The minimum direct gap, formation energy and mean nearest-neighbour distance of 13 crystals that contain germanium were computed with LDA in VASP. The table collects the results. The mean atomic mass is not a calculated result. It follows from the formula.

| crystal | structure | minimum direct gap (eV) | formation energy (eV/atom) | mean nearest-neighbour distance (Å) | mean atomic mass (u) |
|---|---|---|---|---|---|
| Si4GePbN8 | R3m | 1.10 | -0.6408 | 1.8731 | 36 |
| TiGeO4 | Cmmm | 1.21 | -2.7694 | 1.8973 | 31 |
| GeSn2N4 | P2_1/m | 0.71 | -0.0760 | 1.9099 | 52 |
| ZrGeO4 | I-4m2 | 3.54 | -2.8353 | 1.9164 | 38 |
| Ge5SnN8 | R-3m | 1.52 | -0.2508 | 1.9308 | 42 |
| Zr3GeO8 | Pmm2 | 2.17 | -3.3162 | 1.9514 | 40 |
| Hf3GeSn4N8 | Pm | 1.62 | -0.8073 | 2.0152 | 75 |
| ZrTiGe2O6 | P4/mmm | 1.42 | -2.3409 | 2.0805 | 38 |
| Ba3GeO5 | I4/mcm | 2.83 | -2.8251 | 2.1713 | 63 |
| Au2GeS3 | Cc | 0.24 | -0.1271 | 2.2747 | 94 |
| Si5Ge | C2/m | 0.49 | 0.0144 | 2.3430 | 36 |
| Si3Ge | P2/m | 0.49 | 0.0071 | 2.3497 | 39 |
| SiGe3 | C2/m | 0.31 | 0.0106 | 2.3972 | 61 |

Of all entries, ZrGeO4 has the largest minimum direct gap (3.54 eV). Au2GeS3 has the smallest (0.24 eV). The minimum direct gap tends to fall as the formation energy rises. The tendency does not hold for Si5Ge and Au2GeS3. Although the formation energy of Si5Ge is higher (0.0144 eV/atom against -0.1271 eV/atom), its minimum direct gap is larger (0.49 eV against 0.24 eV). Crystals that contain oxygen (5 of them) have a mean minimum direct gap of 2.23 eV, compared with 0.81 eV for the others.